### Table of effective hole mass and band gap for crystals that contain sulfur

Here we give the effective hole mass and band gap of 12 crystals that contain sulfur. The values come from PBE calculations in SIESTA 5.4.2. The crystal structures were relaxed beforehand with PBEsol. The mean atomic mass needs no calculation. The formula fixes it.

| crystal | structure | hole mass (mₑ) | band gap (eV) | mean atomic mass (u) |
|---|---|---|---|---|
| Be3HgSe2S2 | R3m | 0.387 | 0.6 | 56.21 |
| ZnCdC4S4N4 | I-4 | 4.445 | 3.7 | 29.29 |
| Mg2Zn2CdS5 | R3m | 0.599 | 2.0 | 45.21 |
| NbInS2O2 | P2_1 | 1.512 | 1.5 | 50.64 |
| Mg5TeSe2S2 | I4mm | 0.467 | 1.3 | 47.12 |
| Hg3PbS4 | R3m | 0.350 | 0.5 | 117.15 |
| Zn4CdS5 | R3m | 0.533 | 1.9 | 53.42 |
| Cd8Se7S | Pm | 0.226 | 0.8 | 92.76 |
| Zn2Cd3TeSeS3 | P1 | 0.291 | 1.1 | 77.07 |
| GaInS3 | R3c | 0.619 | 0.4 | 56.14 |
| MgCdSeS | R3m | 0.415 | 1.9 | 61.94 |
| CdPbSeS | R3m | 0.552 | 1.0 | 107.66 |

Of all crystals here, ZnCdC4S4N4 has the largest effective hole mass. Its value is 4.445 mₑ. The smallest effective hole mass belongs to Cd8Se7S, with 0.226 mₑ. In most cases, a crystal with a larger effective hole mass has a lower mean atomic mass. This is a tendency, not a law. Be3HgSe2S2 and CdPbSeS are a counterexample. With 0.552 mₑ against 0.387 mₑ, CdPbSeS has the larger effective hole mass. But its mean atomic mass is higher: 107.66 u, against 56.21 u for Be3HgSe2S2. The same happens with GaInS3 and Mg5TeSe2S2. Here GaInS3 has the larger effective hole mass (0.619 mₑ, while Mg5TeSe2S2 has 0.467 mₑ). Still, GaInS3 has the higher mean atomic mass: 56.14 u against 47.12 u.